Table of electron affinity and minimum direct gap for films with (11-20) faces

The table below gives the electron affinity and minimum direct gap of 14 films with (11-20) faces, calculated with LDA in VASP 6.6.1.

```json
[
  {"crystal": "Ge2SnTe2Se(11-20)", "crystal structure": "P3m1", "film": "8.3 Å", "electron affinity (eV)": 4.31, "minimum direct gap (eV)": 0.643},
  {"crystal": "Si2GeSnC2(11-20)", "crystal structure": "P3m1", "film": "3.5 Å", "electron affinity (eV)": 4.35, "minimum direct gap (eV)": 0.938},
  {"crystal": "Ga5AsP2N2(11-20)", "crystal structure": "R3m", "film": "7.2 Å", "electron affinity (eV)": 4.44, "minimum direct gap (eV)": 1.000},
  {"crystal": "Hg2TeSe(11-20)", "crystal structure": "P3m1", "film": "6.6 Å", "electron affinity (eV)": 4.48, "minimum direct gap (eV)": 1.016},
  {"crystal": "Al2Ga2InAs5(11-20)", "crystal structure": "R3m", "film": "8.1 Å", "electron affinity (eV)": 4.33, "minimum direct gap (eV)": 1.339},
  {"crystal": "GaAlAs2(11-20)", "crystal structure": "R3m", "film": "8.0 Å", "electron affinity (eV)": 4.40, "minimum direct gap (eV)": 1.419},
  {"crystal": "Ga2AsP(11-20)", "crystal structure": "R3m", "film": "7.8 Å", "electron affinity (eV)": 4.37, "minimum direct gap (eV)": 1.477},
  {"crystal": "MgGaInO4(11-20)", "crystal structure": "R3m", "film": "5.0 Å", "electron affinity (eV)": 4.45, "minimum direct gap (eV)": 1.631},
  {"crystal": "GaAlP2(11-20)", "crystal structure": "P3m1", "film": "11.5 Å", "electron affinity (eV)": 4.30, "minimum direct gap (eV)": 1.655},
  {"crystal": "Pb3SeS2(11-20)", "crystal structure": "P-3m1", "film": "4.2 Å", "electron affinity (eV)": 3.43, "minimum direct gap (eV)": 1.745},
  {"crystal": "SnC(11-20)", "crystal structure": "wurtzite", "film": "7.1 Å, H-capped", "electron affinity (eV)": 2.28, "minimum direct gap (eV)": 2.714},
  {"crystal": "LuScO3(11-20)", "crystal structure": "P3m1", "film": "3.4 Å", "electron affinity (eV)": 2.33, "minimum direct gap (eV)": 3.220},
  {"crystal": "Cs2ICl(11-20)", "crystal structure": "R-3m", "film": "10.0 Å", "electron affinity (eV)": 1.68, "minimum direct gap (eV)": 3.603},
  {"crystal": "K2BrCl(11-20)", "crystal structure": "R-3m", "film": "8.8 Å", "electron affinity (eV)": 1.81, "minimum direct gap (eV)": 4.074}
]
```

The electron affinity ranges from 1.68 eV for Cs2ICl(11-20) to 4.48 eV for Hg2TeSe(11-20). Where the electron affinity is larger, the minimum direct gap is generally smaller. MgGaInO4(11-20) is an exception: its electron affinity is larger than that of Ge2SnTe2Se(11-20) (4.45 eV against 4.31 eV), yet its minimum direct gap is larger (1.631 eV against 0.643 eV). The 6 crystals that contain gallium have a mean electron affinity of 4.38 eV, against 3.08 eV for the rest.